# Calculated values of transverse speed of sound and elastic constant C11 for crystals that contain selenium

We calculate the transverse speed of sound and elastic constant C11 of 12 crystals that contain selenium with PET-OMat-S in UPET 0.3.1, and the table below gives the results.

| crystal | transverse speed of sound (km/s) | C11 (GPa) |
|---|---|---|
| Be3HgSeS3 (P3m1) | 2.80 | 111.52 |
| MgSn2Se2S (P-3m1) | 2.26 | 85.17 |
| ZnAlSbSe (R3m) | 2.41 | 84.16 |
| MgSnTeSe (R3m) | 1.94 | 70.02 |
| MgCd5Se4S2 (P3m1) | 1.83 | 68.93 |
| Cd4SeS3 (P-43m) | 1.90 | 63.86 |
| Mg2Hg2TeSe3 (R3m) | 1.55 | 61.45 |
| Pb4Te3Se (P4/mmm) | 1.53 | 60.66 |
| Ga2FeSe4 (I-42m) | 2.05 | 55.06 |
| Hg4TeSe3 (P-43m) | 1.41 | 51.33 |
| Cu4Se3C4SN4 (R3m) | 2.23 | 51.05 |
| HfSe2 (I-42d) | 1.00 | 13.62 |

Be3HgSeS3 has the highest transverse speed of sound in the table, 2.80 km/s, and HfSe2 has the lowest transverse speed of sound, 1.00 km/s. As a tendency, the table pairs a higher elastic constant C11 with a higher transverse speed of sound. MgCd5Se4S2 and Cu4Se3C4SN4 go against this tendency: MgCd5Se4S2 has the higher elastic constant C11 (68.93 GPa against 51.05 GPa), yet its transverse speed of sound is lower, 1.83 km/s against 2.23 km/s. A second exception involves Cd4SeS3 and Ga2FeSe4: Cd4SeS3 has the higher elastic constant C11 (63.86 GPa against 55.06 GPa), yet its transverse speed of sound is lower than that of Ga2FeSe4 (1.90 km/s against 2.05 km/s).